Crystals of space group P-4m2 that contain lead and their elastic constant C44, elastic constant C11, Young's modulus and lattice parameter a

We ran PET-MAD-S 1.6 calculations in UPET 0.3.1 on 9 crystals of space group P-4m2 that contain lead, and what you see in the table are the resulting elastic constant C44, elastic constant C11, Young's modulus and lattice parameter a.

| crystal | C44 (GPa) | C11 (GPa) | Young's modulus (GPa) | a (Å) |
|---|---|---|---|---|
| Pb3C | 4.81 | 43.2 | 12.7 | 3.59 |
| Ca2Ga3Pb3 | 13.48 | 47.0 | 26.6 | 4.64 |
| SnPb3 | 16.32 | 54.9 | 33.4 | 4.82 |
| GePb3 | 18.30 | 57.8 | 38.2 | 4.67 |
| GeSn2Pb | 23.97 | 71.2 | 48.1 | 4.54 |
| SiSn2Pb | 25.84 | 75.1 | 51.2 | 4.48 |
| SiGe2Pb | 34.39 | 100.8 | 73.0 | 4.17 |
| KLiPbN2 | 3.87 | 102.1 | 42.3 | 3.86 |
| ZnPbP2 | 41.64 | 115.2 | 82.4 | 4.11 |

- If you sort by Young's modulus, you'll see that the elastic constant C11 mostly goes up along with it, so a higher Young's modulus tends to come with a higher elastic constant C11.
- Not every crystal fits, though. SiSn2Pb has a Young's modulus of 51.2 GPa against 42.3 GPa for KLiPbN2, but its elastic constant C11, at 75.1 GPa, is lower than the 102.1 GPa of KLiPbN2.
- The Young's modulus spans from 12.7 GPa for Pb3C up to 82.4 GPa for ZnPbP2.